Tabulated product of resistivity and mean free path and bulk modulus for crystals of space group P4/mmm that contain aluminium

In the table that follows, 9 crystals of space group P4/mmm that contain aluminium are listed together with their product of resistivity and mean free path and bulk modulus, as calculated with PBEsol in VASP 6.6.1.

```json
[
  {"crystal": "AlIn", "resistivity × mean free path (×10⁻¹⁶ Ω m²)": 5.73, "bulk modulus (GPa)": 54.86},
  {"crystal": "TaAlCo2", "resistivity × mean free path (×10⁻¹⁶ Ω m²)": 8.44, "bulk modulus (GPa)": 217.55},
  {"crystal": "Al2Cu", "resistivity × mean free path (×10⁻¹⁶ Ω m²)": 9.33, "bulk modulus (GPa)": 98.06},
  {"crystal": "TiTaAl2", "resistivity × mean free path (×10⁻¹⁶ Ω m²)": 9.81, "bulk modulus (GPa)": 142.57},
  {"crystal": "AlCu2Mo3", "resistivity × mean free path (×10⁻¹⁶ Ω m²)": 10.22, "bulk modulus (GPa)": 210.52},
  {"crystal": "Nb3AlRu2", "resistivity × mean free path (×10⁻¹⁶ Ω m²)": 10.59, "bulk modulus (GPa)": 192.45},
  {"crystal": "Al3NiCu2", "resistivity × mean free path (×10⁻¹⁶ Ω m²)": 11.68, "bulk modulus (GPa)": 144.44},
  {"crystal": "Al2CoAg", "resistivity × mean free path (×10⁻¹⁶ Ω m²)": 12.02, "bulk modulus (GPa)": 136.84},
  {"crystal": "Al3Cu2Ru", "resistivity × mean free path (×10⁻¹⁶ Ω m²)": 15.28, "bulk modulus (GPa)": 155.46}
]
```

Among the crystals listed, TaAlCo2 has the highest bulk modulus, at 217.55 GPa, whereas the lowest bulk modulus, 54.86 GPa, belongs to AlIn. The values of the product of resistivity and mean free path are scattered without apparent order when they are set against the bulk modulus.